### Computed distance to the site's neighbours and change in volume per atom of some point defects in crystals that contain iridium

Using UPET 0.3.1, the distance to the site's neighbours and change in volume per atom of 9 point defects in crystals that contain iridium were calculated with PET-OMat-S. The results are set out in the table below.

| crystal | crystal structure | defect | mean distance to neighbours (Å) | change in volume (%) |
|---|---|---|---|---|
| GaIr | CsCl type | Si-doped, cell of 32 atoms | 2.575 | -0.3 |
| NiIrSi2 | Pmn2_1 | 25% Pt | 2.659 | 2.4 |
| CrIr3 | Cu3Au type | Co-doped, cell of 32 atoms | 2.666 | -0.7 |
| LiIr3 | Imm2 | 16.7% Pd | 2.697 | 0.6 |
| AlCoIr2 | P-3m1 | Fe-doped, cell of 32 atoms | 2.703 | 0.2 |
| Al3CoNiIr | P4mm | 8.33% Ge | 2.726 | 0.5 |
| NbIr3 | Cu3Au type | 16.7% Co | 2.752 | -2.8 |
| CoPd2IrAs2 | Pmn2_1 | 12.5% Ni | 2.847 | -1.1 |
| Ti3Ir | Pm-3n | 4.17% Hf | 2.955 | 1.0 |

The change in volume per atom and the distance to the site's neighbours of these crystals do not appear to be related in any clear way.